Below you will find 7 crystals that contain indium. Their band gaps were computed with SCAN in VASP. All structures used here were first relaxed with PBEsol. The mean atomic mass column is not computed by the method. It is fixed by the formula of each crystal.

```
crystal               mean atomic mass (u)  band gap (eV)
AlIn3Sb2P2 (R3m)                      84.6            0.0
Al2InN3 (I-4m2)                       35.1            2.2
Y2InN3 (C2/m)                         55.8            2.0
ZnIn2Se4 (I-4)                        87.3            1.4
AlGaInSbAs2 (C2)                      80.5            0.4
InNi2Au2Pd2Ge (P3m1)                 114.0            0.0
InPd4Bi (P-6m2)                      124.9            0.0
```

Crystals with a larger band gap tend to have a lower mean atomic mass, though not in every case. Not every pair follows this. For ZnIn2Se4 the band gap is 1.4 eV and the mean atomic mass is 87.3 u. For AlIn3Sb2P2 they are 0.0 eV and 84.6 u. So the larger band gap here comes with the higher mean atomic mass.